## Calculated surface energy and mean nearest-neighbour distance of films with (110) faces that contain silicon

Calculations with PET-OMat-S in UPET 0.3.1 gave the surface energy and mean nearest-neighbour distance of the 10 films with (110) faces that contain silicon shown below.

```
crystal,crystal structure,film,surface energy (J/m²),mean nearest-neighbour distance (Å)
Ti2ZnSi(110),Pmmm,4.5 Å,1.520,2.661
ZrSi2(110),Cmcm,14.3 Å,1.696,2.559
WSi2(110),I4/mmm,11.4 Å,2.037,2.552
MoSiGe(110),I4mm,4.6 Å,1.663,2.535
ZrTiSi2Ge2(110),F222,6.6 Å,1.444,2.528
CrRu2Si(110),Heusler,8.3 Å,2.371,2.501
MnFePdSi(110),F-43m,8.2 Å,1.494,2.478
NiRuSi2(110),P4/mmm,8.2 Å,0.907,2.435
Ni2SiGe(110),Pmc2_1,8.7 Å,1.222,2.299
Si3GeC2(110),C222_1,13.6 Å,1.300,2.013
```

Crystals with a larger mean nearest-neighbour distance tend to have a higher surface energy as well. Ti2ZnSi(110) and CrRu2Si(110) depart from this. Ti2ZnSi(110) has the larger mean nearest-neighbour distance (2.661 Å against 2.501 Å), yet its surface energy is lower (1.520 J/m² against 2.371 J/m²). Likewise, the mean nearest-neighbour distance of NiRuSi2(110) is larger than that of Si3GeC2(110) (2.435 Å against 2.013 Å), but its surface energy, at 0.907 J/m², is lower than that of Si3GeC2(110) (1.300 J/m²).